The mean nearest-neighbour distance, formation energy and density of crystals that contain niobium from calculation

Calculations with VASP 6.6.1 at the PBE level supply the mean nearest-neighbour distance, formation energy and density of the 9 crystals that contain niobium assembled in the table. Unlike the other entries, the mean atomic mass is taken from the formula rather than from the calculations.

```
crystal             mean nearest-neighbour distance (Å)  formation energy (eV/atom)  density (g/cm³)  mean atomic mass (u)
Ti3NbO8 (Pmm2)                                     1.88                     -2.9273            2.839                 30.37
Mg2NbGeO6 (R3)                                     1.95                     -2.3246            4.623                 31.01
HfTi2NbO8 (P-4m2)                                  1.97                     -2.9307            6.454                 41.26
NbBiO4 (I-4m2)                                     2.05                     -2.0531            6.295                 60.98
Ba3SrNb2O9 (P-3m1)                                 2.19                     -2.9129            5.683                 55.29
Ti2Ta3NbC6 (Pm)                                    2.20                     -0.7684           10.190                 66.96
NbWMoC3 (P-6m2)                                    2.21                     -0.1984           10.446                 68.12
HfNb7C2N6 (Pmm2)                                   2.21                     -0.9892            8.805                 58.56
ZrNb2Mn8Al (P3m1)                                  2.48                     -0.2246            7.824                 61.96
```

The mean nearest-neighbour distance spans the range from 1.88 Å for Ti3NbO8 to 2.48 Å for ZrNb2Mn8Al. Taken together, the entries show the mean nearest-neighbour distance growing with the formation energy in most cases, so that a higher formation energy mostly goes with a larger mean nearest-neighbour distance. One departure from the trend concerns Ti3NbO8 and HfTi2NbO8. Although the formation energy of Ti3NbO8 is higher, at -2.9273 eV/atom compared with -2.9307 eV/atom, its mean nearest-neighbour distance is smaller, 1.88 Å against 1.97 Å.